## Calculated formation energy and density of states near the Fermi level of crystals of space group R-3m that contain silicon

The formation energy and density of states near the Fermi level given here for 12 crystals of space group R-3m that contain silicon were calculated, with PBEsol as the method and SIESTA as the code. The mean atomic mass is not a result of the calculations. It follows directly from the formula.

```
crystal     formation energy (eV/atom)  mean atomic mass (u)  DOS within 0.2 eV of the Fermi level (states/eV per atom)
CdSi2                            0.269                 56.19                                                       0.27
CdSiN2                           0.262                 42.13                                                       0.21
TaWSi2                           0.223                105.24                                                       0.73
TaVSi2                          −0.064                 72.02                                                       0.78
CaLi4CdSi2                      −0.249                 29.55                                                       0.19
TiTaSi2                         −0.322                 71.25                                                       0.60
FePdSi4                         −0.347                 45.77                                                       0.40
Zr2NiRuSi2                      −0.376                 66.40                                                       0.38
NiRuSi4                         −0.379                 45.35                                                       0.34
CoRuSi4                         −0.409                 45.39                                                       0.35
SrSi2                           −0.412                 47.93                                                       0.23
Ti2NiRuSi2                      −0.416                 51.94                                                       0.54
```

In most cases, the crystal with the higher mean atomic mass also has the higher density of states near the Fermi level. Against the tendency, the density of states near the Fermi level of CdSi2 is lower than that of FePdSi4 (0.27 states/eV per atom against 0.40 states/eV per atom), even though CdSi2 has the higher mean atomic mass (56.19 u against 45.77 u). The tendency also fails for Zr2NiRuSi2 and Ti2NiRuSi2. Although the mean atomic mass of Zr2NiRuSi2 (66.40 u) is higher than that of Ti2NiRuSi2 (51.94 u), the density of states near the Fermi level of Zr2NiRuSi2 (0.38 states/eV per atom) is lower than that of Ti2NiRuSi2 (0.54 states/eV per atom). At the top of the range in density of states near the Fermi level sits TaVSi2 with 0.78 states/eV per atom, and at the bottom CaLi4CdSi2 with 0.19 states/eV per atom.